## Computed minimum direct gap and surface energy of films with (0001) faces

We calculated minimum direct gap and surface energy for 12 films with (0001) faces. The runs used PBE in CP2K. Results are in the table.

```json
[
  {"crystal": "Te(0001)", "crystal structure": "P3_221", "film": "6.0 Å", "minimum direct gap (eV)": 0.91, "surface energy (J/m²)": 0.186},
  {"crystal": "LuF3(0001)", "crystal structure": "P-3c1", "film": "3.4 Å", "minimum direct gap (eV)": 5.99, "surface energy (J/m²)": 0.405},
  {"crystal": "SnO2(0001)", "crystal structure": "P3_121", "film": "10.6 Å", "minimum direct gap (eV)": 1.75, "surface energy (J/m²)": 0.571},
  {"crystal": "La2O3(0001)", "crystal structure": "P-3m1", "film": "6.0 Å", "minimum direct gap (eV)": 3.87, "surface energy (J/m²)": 0.671},
  {"crystal": "AlN(0001)", "crystal structure": "P6_3/mmc", "film": "14.6 Å", "minimum direct gap (eV)": 3.49, "surface energy (J/m²)": 0.836},
  {"crystal": "GeO2(0001)", "crystal structure": "P3_221", "film": "7.6 Å", "minimum direct gap (eV)": 2.57, "surface energy (J/m²)": 0.854},
  {"crystal": "In2O3(0001)", "crystal structure": "R-3c", "film": "9.7 Å", "minimum direct gap (eV)": 1.26, "surface energy (J/m²)": 1.051},
  {"crystal": "Rh2O3(0001)", "crystal structure": "R-3c", "film": "9.4 Å", "minimum direct gap (eV)": 0.43, "surface energy (J/m²)": 1.234},
  {"crystal": "Y2O3(0001)", "crystal structure": "R-3c", "film": "7.6 Å", "minimum direct gap (eV)": 2.94, "surface energy (J/m²)": 1.359},
  {"crystal": "Al2O3(0001)", "crystal structure": "R-3c", "film": "8.8 Å", "minimum direct gap (eV)": 4.82, "surface energy (J/m²)": 1.565},
  {"crystal": "MgTiO3(0001)", "crystal structure": "R-3", "film": "14.0 Å", "minimum direct gap (eV)": 2.52, "surface energy (J/m²)": 1.849},
  {"crystal": "SiO2(0001)", "crystal structure": "P3_221", "film": "18.4 Å", "minimum direct gap (eV)": 3.67, "surface energy (J/m²)": 2.245}
]
```

The surface energy of SiO2(0001) is the highest in the set (2.245 J/m²). The surface energy of Te(0001) is the lowest (0.186 J/m²). No clear link between the surface energy and the minimum direct gap appears in these results.